**Calculated formation energy, volume per atom, density of states near the Fermi level and density of crystals that contain aluminium**

This entry collects the formation energy, volume per atom, density of states near the Fermi level and density of 18 crystals that contain aluminium. The values are results of LDA calculations performed with VASP 6.6.1.

```
crystal                formation energy (eV/atom)  volume per atom (Å³)  DOS within 0.2 eV of the Fermi level (states/eV per atom)  density (g/cm³)
AlCuPd2 (I4/mmm)                          −0.6645                 13.09                                                       0.23              9.6
AlAgGe (half-Heusler)                      0.1028                 18.66                                                       0.23              6.2
AlWN2 (Pmm2)                              −0.7705                  9.38                                                       0.23             10.6
Al2Au2PdSb (P-4m2)                        −0.1694                 19.45                                                       0.31              9.6
TaAlN (P4/nmm)                            −0.8318                 12.75                                                       0.36              9.6
BeAl (WC type)                             0.3584                 12.38                                                       0.39              2.4
Al3Cu3Ir2 (P-6m2)                         −0.3321                 14.06                                                       0.40              9.7
Al4Ni2AgRu (P4/mmm)                       −0.5133                 12.79                                                       0.46              7.0
Al3Pt (P6_3/mmc)                          −0.5132                 15.55                                                       0.47              7.4
AlIrWMo (Pmmm)                            −0.2749                 14.49                                                       0.48             14.3
HfNbCr2Al2C2 (P3m1)                       −0.3772                 12.72                                                       0.50              7.4
AlOs2Mo (Heusler)                         −0.1371                 14.03                                                       0.59             14.9
Ta2Al3Co (R-3m)                           −0.4202                 14.11                                                       0.77              9.8
Nb3Al2Mo3 (Pmm2)                          −0.2278                 15.62                                                       0.88              8.2
TiAl (P4/mmm)                             −0.4257                 15.36                                                       0.90              4.0
Nb3AlCuMo3 (Pmm2)                         −0.0380                 15.30                                                       1.05              8.9
NbAlCo6 (P4/mmm)                          −0.2651                 10.82                                                       1.29              9.1
TiAlMo2 (Heusler)                         −0.0056                 14.77                                                       1.41              7.5
```

No clear relation between the density and the formation energy can be discerned in this table. With respect to density, Al3Pt and TiAlMo2 are almost alike, at 7.4 g/cm³ and 7.5 g/cm³. With respect to formation energy, they are not: −0.5132 eV/atom against −0.0056 eV/atom. A mean density of 10.8 g/cm³ is found for the 5 crystals that contain molybdenum, and one of 7.9 g/cm³ for all other crystals in the table.